Each row is one of 10 crystals of four elements. The columns give effective electron mass and density. Every value was calculated with r2SCAN, using the unnamed code.

\begin{tabular}{lrrr}
\hline
crystal & structure & electron mass (mₑ) & density (g/cm³) \\
\hline
Zn3CdTe2Se2 & Cmm2 & 0.1 & 5.5 \\
CsPbI2Br & P4/mmm & 0.2 & 4.7 \\
BaCaSn2O6 & Amm2 & 0.2 & 6.2 \\
Ba2InPO6 & P4/mmm & 0.3 & 6.5 \\
Ba3HfSn2O9 & P4/mmm & 0.3 & 7.5 \\
ScGaIn2O6 & R3 & 0.3 & 6.3 \\
CsTl3Sn2Cl12 & P-4m2 & 0.5 & 4.5 \\
YSc2In2N5 & R3m & 0.6 & 6.4 \\
Ba3Zr2TiO9 & P-3m1 & 0.7 & 6.2 \\
CsKNb2O6 & R3m & 1.5 & 5.3 \\
\hline
\end{tabular}

At the top of the density range is Ba3HfSn2O9, with 7.5 g/cm³. At the bottom is CsTl3Sn2Cl12, with 4.5 g/cm³. The density and the effective electron mass show no clear relation in this table. A mean density of 4.8 g/cm³ holds for the 3 crystals that contain caesium. The remaining ones average 6.4 g/cm³.